Below you will find 7 crystals of two elements, together with their density, basal-plane phonon-limited resistivity at 300 K and c-axis Drude plasma energy. These numbers were calculated using the unnamed plane-wave code and r2SCAN.

| crystal | density (g/cm³) | basal-plane phonon-limited resistivity at 300 K (μΩ cm) | c-axis Drude plasma energy (eV) |
|---|---|---|---|
| SnAs (I4mm) | 6.445 | 7 | 2.5 |
| OsO2 (rutile) | 11.595 | 17 | 3.2 |
| V2Sn (I4/mmm) | 7.791 | 24 | 4.0 |
| Al3Pt2 (P-3m1) | 9.815 | 5 | 4.3 |
| TaMo2 (P4/mmm) | 12.662 | 5 | 6.8 |
| InAu3 (I4/mmm) | 15.949 | 11 | 7.7 |
| IrRu (WC type) | 17.581 | 9 | 8.2 |

The c-axis Drude plasma energy and the density tend to rise together in this table, although not without exception. Compared with OsO2, V2Sn has the higher c-axis Drude plasma energy (4.0 eV against 3.2 eV), yet its density of 7.791 g/cm³ is lower than the 11.595 g/cm³ of OsO2. The density ranges from 6.445 g/cm³ for SnAs up to 17.581 g/cm³ for IrRu.